## Results for crystals that contain indium: density of states near the Fermi level and formation energy

Using VASP 6.6.1 with r2SCAN, we computed density of states near the Fermi level and formation energy for 11 crystals that contain indium. The values follow. Such calculations do not establish that each crystal can be made, and some of them exist only on paper.

```
crystal     structure  DOS within 0.2 eV of the Fermi level (states/eV per atom)  formation energy (eV/atom)
Ca2VInO6       P4/mmm                                                      0.072                      -2.519
ZnIn2GeO6      P4/mmm                                                      0.133                      -1.180
InAuTe2           R3m                                                      0.214                      -0.275
InCu3      Cu3Au type                                                      0.274                       0.027
InAg3      Cu3Au type                                                      0.286                      -0.033
In3Cu2Sn         Amm2                                                      0.358                       0.086
AlInBi2          Amm2                                                      0.361                       0.111
Mg2InTl         F-43m                                                      0.381                       0.061
In4Cu          I4/mmm                                                      0.421                       0.054
Ca3In           Fm-3m                                                      0.668                      -0.275
MnCr3GaIn        P4mm                                                      0.741                       0.297
```

Crystals whose formation energy is higher tend to have a higher density of states near the Fermi level as well. Compared with Ca3In, In3Cu2Sn has a higher formation energy (0.086 eV/atom, -0.275 eV/atom) and still a lower density of states near the Fermi level (0.358 states/eV per atom, 0.668 states/eV per atom). Of all entries, MnCr3GaIn has the highest density of states near the Fermi level, at 0.741 states/eV per atom, and Ca2VInO6 the lowest, at 0.072 states/eV per atom.